On the maximum shift of a host atom, outward shift of the neighbours and defect formation energy of point defects in crystals that contain sodium

LDA calculations in VASP 6.6.1 give the maximum shift of a host atom, outward shift of the neighbours and defect formation energy shown below for 6 point defects in crystals that contain sodium.

| crystal | crystal structure | defect | max. shift of a host atom (Å) | mean outward shift of neighbours (Å) | defect formation energy (eV) |
|---|---|---|---|---|---|
| Na3ClO | Pm-3m | O vacancy, cell of 34 atoms | 0.06 | 0.06 | 5.4 |
| Na2FeCoF6 | C2/m | Na vacancy, cell of 29 atoms | 0.21 | 0.11 | 2.5 |
| NaSnP | P6_3mc | Sn-on-Na antisite, cell of 24 atoms | 0.10 | -0.08 | 1.5 |
| NaIO4 | I4_1/a | O vacancy, cell of 23 atoms | 0.34 | -0.21 | -0.1 |
| NaAgSe | P4/nmm | Na vacancy, cell of 23 atoms | 0.06 | -0.01 | 2.2 |
| NaTaO3 | P4/mbm | Na vacancy, cell of 29 atoms | 0.13 | 0.08 | 4.6 |

Crystals whose defect formation energy is higher tend to have a larger outward shift of the neighbours as well. An exception: the O vacancy in Na3ClO has the higher defect formation energy (5.4 eV against 2.5 eV for the Na vacancy in Na2FeCoF6) but a smaller outward shift of the neighbours (0.06 Å against 0.11 Å). Values of defect formation energy run from -0.1 eV (the O vacancy in NaIO4) up to 5.4 eV (the O vacancy in Na3ClO). These defects carry no charge, and their energies assume atoms exchanged with the pure elements.